Below are 21 aluminium vacancies with their density of states near the Fermi level, outward shift of the neighbours and maximum shift of a host atom. The values were calculated with PBEsol, using VASP.

| crystal | crystal structure | defect | DOS within 0.4 eV of the Fermi level (states/eV per atom) | mean outward shift of neighbours (Å) | max. shift of a host atom (Å) |
|---|---|---|---|---|---|
| Al2Pd | antifluorite | Al vacancy, cell of 47 atoms | 0.364 | −0.14 | 0.136 |
| Al3Cu2Ir | Cmmm | Al vacancy (8-fold site), cell of 23 atoms | 0.246 | −0.11 | 0.239 |
| YAl8Cu4 | I4/mmm | Al vacancy (10-fold site), cell of 25 atoms | 0.269 | −0.08 | 0.199 |
| Al6Pt6W | Cm | Al vacancy (site 1 of 4), cell of 25 atoms | 0.416 | −0.08 | 0.198 |
| AlFeCo2 | Heusler | Al vacancy, cell of 31 atoms | 0.493 | −0.07 | 0.070 |
| Al4Ni | I4/m | Al vacancy, cell of 29 atoms | 0.416 | −0.07 | 0.527 |
| Al4CoIr | P4/mmm | Al vacancy, cell of 23 atoms | 0.386 | −0.06 | 0.201 |
| AlCu | C2/m | Al vacancy (next to 6 Al and 6 Cu), cell of 29 atoms | 0.236 | −0.06 | 0.159 |
| Al3Rh | Cu3Au type | Al vacancy, cell of 31 atoms | 0.294 | −0.05 | 0.157 |
| TiAl6W | C2/m | Al vacancy (next to 8 Al, 3 Ti and 1 W), cell of 23 atoms | 0.404 | −0.04 | 0.171 |
| Al2Mo3C | P4_132 | Al vacancy, cell of 23 atoms | 0.566 | −0.04 | 0.519 |
| Al5Ag3 | Amm2 | Al vacancy (site 1 of 4), cell of 31 atoms | 0.335 | −0.04 | 0.086 |
| Al3Cu2Ag | P2/m | Al vacancy (next to 4 Ag, 6 Al and 2 Cu), cell of 35 atoms | 0.318 | −0.03 | 0.067 |
| Al3Pd2 | C2/m | Al vacancy (11-fold site), −1.5% biaxial strain in the (11-20) plane, cell of 29 atoms | 0.296 | −0.03 | 0.131 |
| Al10WMo | P312 | Al vacancy (site 3 of 5), cell of 35 atoms | 0.279 | −0.02 | 0.137 |
| Al8Cu2PtRu | C222 | Al vacancy (next to 11 Al, 2 Cu, 1 Pt and 1 Ru), cell of 35 atoms | 0.408 | −0.02 | 0.261 |
| TiNbAl6 | C2/m | Al vacancy (next to 8 Al, 2 Nb and 2 Ti), cell of 23 atoms | 0.489 | −0.02 | 0.075 |
| AlPt3 | I4/mcm | Al vacancy, cell of 31 atoms | 0.658 | −0.02 | 0.238 |
| Zr5Al2C3 | R-3m | Al vacancy, cell of 29 atoms | 0.427 | 0.00 | 0.055 |
| Al2RhIr | P4/mmm | Al vacancy, cell of 31 atoms | 0.167 | 0.01 | 0.068 |
| Al3InC3 | P-6m2 | Al vacancy (4-fold site), cell of 27 atoms | 0.228 | 0.84 | 1.124 |

Of the crystals in the table, the Al vacancy in AlPt3 has the highest density of states near the Fermi level, 0.658 states/eV per atom, and the Al vacancy in Al2RhIr the lowest density of states near the Fermi level, 0.167 states/eV per atom. In this table the density of states near the Fermi level and the outward shift of the neighbours show no clear relation. The 3 crystals that contain platinum have a mean density of states near the Fermi level of 0.494 states/eV per atom. For the others the mean is 0.345 states/eV per atom.